This entry collects defect formation energy and maximum shift of a host atom of 10 silicon interstitials, each obtained with PET-OMat-S in UPET 0.3.1.

```
crystal	crystal structure	defect	defect formation energy (eV)	max. shift of a host atom (Å)
SiC	P3m1	Si interstitial, cell of 41 atoms	8.2	0.188
MgSiN2	Pna2_1	Si interstitial, cell of 33 atoms	7.7	0.864
Si2GeN4	P2_1/m	Si interstitial, cell of 29 atoms	3.6	2.373
Si2Ge3	R-3m	Si interstitial, cell of 31 atoms	3.3	1.479
SiGe2	P3m1	Si interstitial, cell of 37 atoms	3.2	2.304
Si3Ge	Amm2	Si interstitial, +0.75% biaxial strain in the (11-20) plane, cell of 33 atoms	3.1	2.254
Si5Ge3	Amm2	Si interstitial, +4.5% biaxial strain in the (001) plane, cell of 33 atoms	3.0	0.081
Pt2Si	I4/mmm	Si interstitial, cell of 25 atoms	2.1	0.084
SiAs2	Pa-3	Si interstitial, cell of 25 atoms	1.6	1.058
Ti2PdIrSi4	Pm	Si interstitial, cell of 33 atoms	1.5	1.237
```

The defect formation energy of the Si interstitial in SiC, 8.2 eV, is the highest defect formation energy listed, while that of the Si interstitial in Ti2PdIrSi4, 1.5 eV, is the lowest defect formation energy. Knowing the maximum shift of a host atom of a crystal here says little about its defect formation energy. Defect energies are given for neutral defects, with atoms exchanged with the pure elements.